Below are change in volume per atom and distance to the site's neighbours of 14 point defects in crystals that contain gallium. We calculated them with VASP at the PBEsol level.

```
crystal     crystal structure                                              defect  change in volume (%)  mean distance to neighbours (Å)
Ga3InAs2P2                R3m                           N-doped, cell of 32 atoms                  -2.8                            2.145
GaInSbP                    Pm                          Cd-doped, cell of 32 atoms                  -0.9                            2.667
Al2GaAs3                 Imm2                                              25% Si                  -0.7                            2.410
Al3Ga2InN6               P3m1                                            16.7% Si                  -0.4                            1.785
Al2GaInN4               P-42m                          Si-doped, cell of 32 atoms                   0.1                            1.792
GaBP2                     R3m                                            14.3% Cd                   0.8                            2.399
GaN                    Cmc2_1  12.5% C, −1.5% biaxial strain in the (11-20) plane                   0.8                            1.942
AlGaCu2O4               P-3m1                          Zn-doped, cell of 32 atoms                   1.1                            1.951
YAlGaN3                    Cc                                            16.7% Sn                   1.6                            2.052
GaIn3SbAs3               Pmm2     16.7% Te, +1% biaxial strain in the (001) plane                   3.0                            2.816
GaAlAs2                    Cm                          Te-doped, cell of 24 atoms                   3.0                            2.697
GaAlN2                   R-3m                                               25% C                   3.7                            2.138
GaAl3N4                    Pm                                            16.7% Sc                   4.2                            2.036
AlGaInN3                 P3m1                          Pb-doped, cell of 24 atoms                   4.7                            2.225
```

The largest change in volume per atom in the table belongs to Pb-doped AlGaInN3, at 4.7 %. The smallest belongs to N-doped Ga3InAs2P2, at -2.8 %. In these crystals, change in volume per atom and distance to the site's neighbours do not appear to be related in any clear way.